The table lists 17 crystals of four elements. For each, it gives the maximum zone-centre phonon frequency without LO shift, Debye temperature and Young's modulus. The values were calculated with PET-OMat-S in UPET.

| crystal | max. phonon at Γ, no LO shift (cm⁻¹) | elastic Debye temperature (K) | Young's modulus (GPa) |
|---|---|---|---|
| LiFeAsO4 (Pnma) | 841 | 446.2 | 98.29 |
| CsYZr2O6 (P4/mmm) | 775 | 477.1 | 182.28 |
| Nb4WCN4 (P3m1) | 691 | 673.0 | 479.92 |
| Al3SbPN (P3m1) | 684 | 331.7 | 67.44 |
| FeNi2TeO6 (R3) | 636 | 519.6 | 187.33 |
| TiVCrN3 (P3m1) | 586 | 750.7 | 335.13 |
| Ga2In2As3N (Pm) | 453 | 279.1 | 80.50 |
| Ti5Nb2NiSi8 (Pm) | 440 | 440.1 | 138.05 |
| CoNi2RuSi8 (Cmmm) | 393 | 410.0 | 119.14 |
| Mg2Cd3TeS4 (I-4m2) | 351 | 225.6 | 43.75 |
| GaCuHg2S4 (I-4) | 316 | 235.0 | 63.85 |
| In4Sb2AsP (R3m) | 284 | 205.1 | 52.01 |
| MnFeCo3Ni3 (P4mm) | 282 | 451.3 | 205.60 |
| MnCoPdPt (Pmmm) | 227 | 361.9 | 214.35 |
| Nb3Co2NiRu6 (Pmm2) | 221 | 441.1 | 279.51 |
| Zn2AuPdGe2 (R3m) | 182 | 133.4 | 27.09 |
| InCuAg4Sn2 (Pm) | 149 | 149.6 | 35.81 |

We saw a tendency in the table. Where the Young's modulus was higher, the Debye temperature was mostly higher too. An exception appeared with MnCoPdPt. Its Young's modulus of 214.35 GPa exceeded the 98.29 GPa of LiFeAsO4. Its Debye temperature of 361.9 K was nonetheless lower than that of LiFeAsO4, which was 446.2 K. The mean Young's modulus was 299.16 GPa for the 3 crystals that contain niobium. It was 122.33 GPa for all other crystals.

These calculations did not show whether every crystal here can be made. Some exist only on paper.